Computed shear modulus and Debye temperature for crystals of space group R3

The table holds 9 crystals of space group R3 with their shear modulus and Debye temperature, all calculated with SevenNet-l3i5 using SevenNet.

| crystal | shear modulus (GPa) | elastic Debye temperature (K) |
|---|---|---|
| LaLuAl2O6 | 95.8 | 548.4 |
| Al2RuBiO6 | 73.3 | 482.2 |
| Li2TaNbO6 | 54.8 | 459.0 |
| ZnCdGe2O6 | 41.3 | 384.7 |
| Ba3MgZn2B3O9F3 | 29.5 | 354.6 |
| GeSb2O6 | 29.4 | 320.4 |
| Li2NbBiO6 | 19.0 | 269.2 |
| PbSb2O6 | 17.8 | 219.8 |
| SnSb2O6 | 15.1 | 222.8 |

The Debye temperature of LaLuAl2O6, 548.4 K, is the highest Debye temperature here, while that of PbSb2O6, 219.8 K, is the lowest Debye temperature. As a rough rule, a higher shear modulus comes with a higher Debye temperature in these crystals. One exception is PbSb2O6: its shear modulus is higher than that of SnSb2O6 (17.8 GPa against 15.1 GPa), yet its Debye temperature is lower (219.8 K against 222.8 K). I split the table: the 3 crystals that contain antimony average 254.3 K in Debye temperature, the remaining ones 416.4 K. Whether every crystal here can be made is not something these calculations show. Some are only on paper.